## Crystals that contain nickel: formation energy, Young's modulus, bulk modulus and density

This table holds formation energy, Young's modulus, bulk modulus and density for 14 crystals that contain nickel, all calculated in the unnamed plane-wave code at the PBE level.

```
crystal,structure,formation energy (eV/atom),Young's modulus (GPa),bulk modulus (GPa),density (g/cm³)
RbNiCl3,P6_3/mmc,-1.230,12.17,16,3.18
RbKNiO2,Cmcm,-1.144,32.62,25,3.21
In2Ni3Bi2,C2/m,-0.034,70.16,65,9.69
ZnNiSe2,R-3m,-0.236,81.50,83,6.73
NiAg,P4/mmm,0.290,119.79,132,9.70
Mn2NiO3,P-3m1,-1.077,143.48,161,5.85
NiRuSiSn,Pmn2_1,-0.338,156.87,140,7.98
TiNiO3,R-3,-2.073,206.97,180,5.02
Ti2NiRuSi2,P2_1/m,-0.814,223.73,181,6.19
Fe5Ni4Pt,Pmmm,-0.087,225.44,190,9.88
HfCoNiSi2,I-4m2,-0.734,228.02,177,8.63
FeNi4Ir2Ge,P4/mmm,-0.116,241.77,217,12.50
NiRuSi2,P2_1,-0.593,247.69,210,7.28
Al8Fe4Co3Ni,Pm-3m,-0.480,296.61,178,5.97
```

The highest density in the table belongs to FeNi4Ir2Ge (12.50 g/cm³), the lowest to RbNiCl3 (3.18 g/cm³). In most pairs of crystals, the one with the higher density also has the higher formation energy.

Compare HfCoNiSi2 and ZnNiSe2: density is 8.63 g/cm³ and 6.73 g/cm³, formation energy is -0.734 eV/atom and -0.236 eV/atom. So HfCoNiSi2 has the higher density but the lower formation energy. For the 3 crystals that contain oxygen, the mean density comes to 4.69 g/cm³. The other crystals give 7.98 g/cm³.